### Change in volume per atom, density of states near the Fermi level and distance to the site's neighbours for point defects in crystals that contain carbon: calculated values

Here we have 10 point defects in crystals that contain carbon. Their change in volume per atom, density of states near the Fermi level and distance to the site's neighbours were computed with PBE, using Quantum ESPRESSO 7.5.

```
crystal,crystal structure,defect,change in volume (%),DOS within 0.4 eV of the Fermi level (states/eV per atom),mean distance to neighbours (Å)
Hf3Al4C6,R-3m,25% Sn,4.753,0.08,2.208
Hf3CN2,P-3m1,25% B,3.096,0.28,2.359
Ti3AlC2,P6_3/mmc,"Si-doped, cell of 48 atoms",2.270,0.35,2.327
Ti3WC4,R-3m,6.25% B,0.657,0.29,2.201
Ti2NbCN2,P-3m1,11.1% Ta,0.152,0.38,2.154
HfNb3Al2C2,P3m1,12.5% Ga,0.002,0.35,3.040
Sc3PbC,P4/mmm,"12.5% N, −1.5% biaxial strain in the (001) plane",-0.245,0.50,2.249
Al2Mo4CN,P-3m1,25% Zn,-0.385,0.71,2.879
TiNb2C3,P-3m1,16.7% N,-0.660,0.37,2.241
TaSiC2,P6_3mc,25% N,-2.454,0.36,1.868
```

Looking at the density of states near the Fermi level, Al2Mo4CN with 25% Zn sits at the top with 0.71 states/eV per atom, while Hf3Al4C6 with 25% Sn is at the bottom with 0.08 states/eV per atom. There is a clear tendency in the table for a higher density of states near the Fermi level to come with a smaller change in volume per atom. Look at Sc3PbC with 12.5% N and TaSiC2 with 25% N to see that the rule is not strict: Sc3PbC with 12.5% N has a higher density of states near the Fermi level (0.50 states/eV per atom against 0.36 states/eV per atom), but a larger change in volume per atom (-0.245 % against -2.454 %).